**Table of density of states near the Fermi level and maximum atomic spin moment for point defects in crystals that contain copper**

For 6 point defects in crystals that contain copper, the table gives the density of states near the Fermi level and maximum atomic spin moment as calculated with HSE06 in the unnamed plane-wave code.

```
crystal,crystal structure,defect,DOS within 0.4 eV of the Fermi level (states/eV per atom),max. spin moment of an atom (μB)
Cu,fcc,6.25% V,0.25,2.42
Cu3Sn,P6_3/mmc,16.7% Mn,0.21,4.33
TiAlCu2,Heusler,12.5% V,0.28,2.48
Cu4O3,I4_1/amd,16.7% N,0.13,0.60
CuAu,P4/mmm,"Co-doped, cell of 32 atoms",0.25,2.53
CuRh2Si,Heusler,"Ni-doped, cell of 32 atoms",0.27,1.30
```

Across the table, the density of states near the Fermi level gives no clear indication of the maximum atomic spin moment. Cu3Sn with 16.7% Mn has the largest maximum atomic spin moment in the table (4.33 μB), and Cu4O3 with 16.7% N has the smallest maximum atomic spin moment (0.60 μB).